Computed values of band gap and lattice parameter a for crystals of space group P3m1 that contain sulfur

This table contains 8 crystals of space group P3m1 that contain sulfur together with their band gap and lattice parameter a. None of the values were taken from elsewhere, since I calculated all of them with optB88-vdW in CP2K. Not all of these crystals are necessarily possible to make, and calculations like mine cannot show which are. Some exist only on paper.

| crystal | band gap (eV) | a (Å) |
|---|---|---|
| BaHfS3 | 1.464 | 4.49 |
| BaZrS3 | 1.214 | 4.53 |
| BaTiS3 | 0.670 | 4.38 |
| WMoTe2S2 | 0.460 | 3.40 |
| Ge2SeS3 | 0.000 | 3.52 |
| MoSeS | 0.000 | 3.30 |
| NbWSe3S | 0.000 | 3.38 |
| NbMoSe3S | 0.000 | 3.39 |

When I compared the band gap with the lattice parameter a, a larger band gap was most of the time linked to a larger lattice parameter a. An example that breaks the pattern is BaHfS3 compared with BaZrS3. Its band gap (1.464 eV) is larger than that of BaZrS3 (1.214 eV), and still its lattice parameter a (4.49 Å) is smaller than the 4.53 Å of BaZrS3.

Averaged over the 3 crystals that contain barium, the band gap is 1.116 eV. For the remaining crystals the average is 0.092 eV. The crystals BaTiS3 0.670 eV, BaZrS3 1.214 eV, BaHfS3 1.464 eV differ only in one element, which moves down a group. Along this series the band gap increases every time.